**Computed band gap, volume per atom and net spin moment per atom, crystals of space group R3c**

Scope: 8 crystals of space group R3c. Quantities: band gap, volume per atom and net spin moment per atom. Method: PBE, run in the unnamed code.

```
crystal,band gap (eV),volume per atom (Å³),net moment per atom (μB)
GdGaO3,3.12,11.77,1.400
FeSbO3,0.96,13.38,0.000
TiNiO3,0.89,10.22,0.400
TiMnO3,0.73,10.93,1.000
MgRuO3,0.00,10.60,0.398
MnCoO3,0.00,9.32,0.800
MnRuO3,0.00,10.34,0.600
CoNiO3,0.00,8.92,0.199
```

As a rule, the volume per atom is larger for the crystals whose band gap is larger. The tendency does not hold for TiNiO3 and MgRuO3. Although TiNiO3 has the larger band gap, 0.89 eV against 0.00 eV, its volume per atom of 10.22 Å³ is smaller than the 10.60 Å³ of MgRuO3.